### Table of formation energy and volume per atom for crystals that contain barium

Formation energy and volume per atom, calculated with MACE-MPA-0 in MACE, for 19 crystals that contain barium. Values are below.

| crystal | structure | formation energy (eV/atom) | volume per atom (Å³) |
|---|---|---|---|
| BaSrScBiO6 | R3 | -2.56 | 14.838 |
| BaTiIr6Si4 | P6/mmm | -0.47 | 16.529 |
| Ba3ZrHf2O9 | Cmmm | -3.48 | 15.054 |
| Ba3SrTi2O8 | Amm2 | -3.11 | 15.361 |
| BaAgAs | P6_3/mmc | -0.80 | 28.282 |
| BaCaZnN2 | Cmcm | -0.52 | 19.997 |
| BaZnAsI | Pmm2 | -0.84 | 40.053 |
| BaSr2Hf3O9 | Cmmm | -3.52 | 14.416 |
| Ba2LaIrO6 | R-3 | -2.45 | 16.197 |
| BaTi4Pb3O12 | I4mm | -2.67 | 14.519 |
| BaMgCd2O4 | P4/mmm | -1.54 | 15.643 |
| BaSrZrHfO6 | P4/mmm | -3.44 | 14.812 |
| BaSn3Pb2O9 | P4/mmm | -1.78 | 14.210 |
| Ba2ScNbO6 | Pmm2 | -3.17 | 14.661 |
| Ba2TiPbO6 | P4mm | -2.53 | 15.047 |
| BaNbS3 | P6_3/mmc | -1.47 | 23.606 |
| Ba2TiNbO6 | P4/mmm | -3.08 | 13.791 |
| BaHfTi2O6 | R32 | -2.99 | 12.363 |
| BaMnSb2 | I4/mmm | -0.48 | 30.773 |

Most crystals here follow one pattern. The larger the volume per atom, the higher the formation energy. A few break it. Ba3ZrHf2O9 is an exception with respect to BaSn3Pb2O9. Its volume per atom is larger (15.054 Å³ against 14.210 Å³), but its formation energy is lower (-3.48 eV/atom against -1.78 eV/atom). Mean volume per atom for the 13 crystals that contain oxygen: 14.686 Å³. For the rest: 26.540 Å³.